Listed: 14 crystals that contain barium, with their Young's modulus, elastic constant C44 and elastic constant C13 from MACE-MPA-0 calculations in MACE 0.3.16.

```
crystal     structure  Young's modulus (GPa)  C44 (GPa)  C13 (GPa)
BaSrHf6O12        R3m                   70.4        6.6         69
BaSrO4           I422                   63.8       12.0         34
Ba2HfTe4       I4/mmm                   45.9       13.3         25
Ba3Nb2SnO9      P-3m1                   99.5       32.7         62
Ba2LaSbO6         R-3                  115.1       48.5         81
BaHf2PbO6      P4/mmm                  229.3       79.9         96
Ba2TiNbO6      P4/mmm                  221.7       85.2         99
Ba3Zr2TiO9     P4/mmm                  225.7       85.2         89
Ba2ScTaO6      P4/mmm                  226.2       87.3         81
Ba3Hf2SnO9     P4/mmm                  228.1       87.4         84
Ba3Zr2TiO9      P-3m1                  219.4       88.5         96
Ba3HfTi2O9      P-3m1                  246.9       94.7         92
Ba2TiMnO6      P4/mmm                  232.6      111.5        101
BaCaGe2O6      P4/mmm                  256.8      130.6        107
```

BaCaGe2O6 has the highest elastic constant C13 in the table, 107 GPa, and Ba2HfTe4 the lowest, 25 GPa. The elastic constant C44 tends to be higher where the elastic constant C13 is higher. This does not hold for BaHf2PbO6 and Ba3Hf2SnO9. The elastic constant C13 of BaHf2PbO6, 96 GPa, exceeds the 84 GPa of Ba3Hf2SnO9, but the elastic constant C44 of BaHf2PbO6 is lower: 79.9 GPa against 87.4 GPa. Of the crystals, 5 contain titanium. Their mean elastic constant C13 is 95 GPa, against 71 GPa for the others.